**Calculated density of states near the Fermi level, change in volume per atom and distance to the site's neighbours for point defects in crystals that contain nitrogen**

Below are density of states near the Fermi level, change in volume per atom and distance to the site's neighbours of 21 point defects in crystals that contain nitrogen. They come from PBEsol calculations run in VASP.

<table>
<tr><th>crystal</th><th>crystal structure</th><th>defect</th><th>DOS within 0.4 eV of the Fermi level (states/eV per atom)</th><th>change in volume (%)</th><th>mean distance to neighbours (Å)</th></tr>
<tr><td>ZrHfN2</td><td>P4/mmm</td><td>F-doped, +1% biaxial strain in the (001) plane, cell of 32 atoms</td><td>0.3</td><td>0.731</td><td>2.461</td></tr>
<tr><td>WMoN2</td><td>P3m1</td><td>Ti-doped, cell of 36 atoms</td><td>0.7</td><td>0.343</td><td>1.994</td></tr>
<tr><td>ZrHf5N6</td><td>C2/m</td><td>16.7% O</td><td>0.3</td><td>0.208</td><td>2.318</td></tr>
<tr><td>Zr2NbCN2</td><td>Imm2</td><td>25% O</td><td>0.4</td><td>0.687</td><td>2.364</td></tr>
<tr><td>Nb2WCN2</td><td>P3m1</td><td>S-doped, cell of 24 atoms</td><td>0.1</td><td>3.486</td><td>2.331</td></tr>
<tr><td>Ti3NbN4</td><td>Cmmm</td><td>6.25% C</td><td>0.4</td><td>0.375</td><td>2.111</td></tr>
<tr><td>Cr2Mo2CN3</td><td>P3m1</td><td>25% W</td><td>0.5</td><td>0.367</td><td>2.142</td></tr>
<tr><td>HfNb2CN2</td><td>P-3m1</td><td>O-doped, cell of 24 atoms</td><td>0.3</td><td>0.421</td><td>2.372</td></tr>
<tr><td>WN</td><td>WC type</td><td>5.56% Mo</td><td>0.5</td><td>-0.005</td><td>2.213</td></tr>
<tr><td>Ti2TaWN4</td><td>P3m1</td><td>4.17% O</td><td>0.4</td><td>-0.049</td><td>2.218</td></tr>
<tr><td>HfNb5N6</td><td>P-6m2</td><td>5.56% C</td><td>0.2</td><td>0.303</td><td>2.197</td></tr>
<tr><td>HfNbCN</td><td>P3m1</td><td>11.1% W</td><td>0.2</td><td>-0.503</td><td>2.178</td></tr>
<tr><td>Zr2Hf2C3N</td><td>R-3m</td><td>Bi-doped, cell of 32 atoms</td><td>0.1</td><td>2.398</td><td>2.442</td></tr>
<tr><td>Zr2HfTiN4</td><td>P2/m</td><td>Cl-doped, cell of 32 atoms</td><td>0.4</td><td>3.083</td><td>2.463</td></tr>
<tr><td>Nb3V2CN4</td><td>Amm2</td><td>12.5% B</td><td>0.5</td><td>1.740</td><td>2.225</td></tr>
<tr><td>TaNbN2</td><td>P-3m1</td><td>12.5% S</td><td>0.3</td><td>5.270</td><td>2.349</td></tr>
<tr><td>HfTiN2</td><td>P4/mmm</td><td>Bi-doped, cell of 32 atoms</td><td>0.4</td><td>3.034</td><td>2.290</td></tr>
<tr><td>TaWMoN3</td><td>P3m1</td><td>C-doped, cell of 24 atoms</td><td>0.4</td><td>0.127</td><td>2.168</td></tr>
<tr><td>HfTiCN</td><td>Pm</td><td>12.5% Cl</td><td>0.3</td><td>2.816</td><td>2.456</td></tr>
<tr><td>Ta2NbN3</td><td>P3</td><td>Mo-doped, cell of 36 atoms</td><td>0.2</td><td>-0.283</td><td>2.014</td></tr>
<tr><td>ZrHfCN</td><td>R3m</td><td>S-doped, cell of 28 atoms</td><td>0.3</td><td>3.182</td><td>2.462</td></tr>
</table>

- The largest distance to the site's neighbours belongs to Cl-doped Zr2HfTiN4. The smallest belongs to Ti-doped WMoN2.
- As a tendency, a larger distance to the site's neighbours goes with a larger change in volume per atom.
- F-doped ZrHfN2 and S-doped Nb2WCN2 go against the tendency. The distance to the site's neighbours is larger for F-doped ZrHfN2, at 2.461 Å against 2.331 Å. Its change in volume per atom is still smaller, at 0.731 % against 3.486 %.
- Ti2TaWN4 with 4.17% O and Ti3NbN4 with 6.25% C form one more exception. Ti2TaWN4 with 4.17% O has the larger distance to the site's neighbours of the two, 2.218 Å against 2.111 Å. Its change in volume per atom is smaller all the same, -0.049 % against 0.375 %.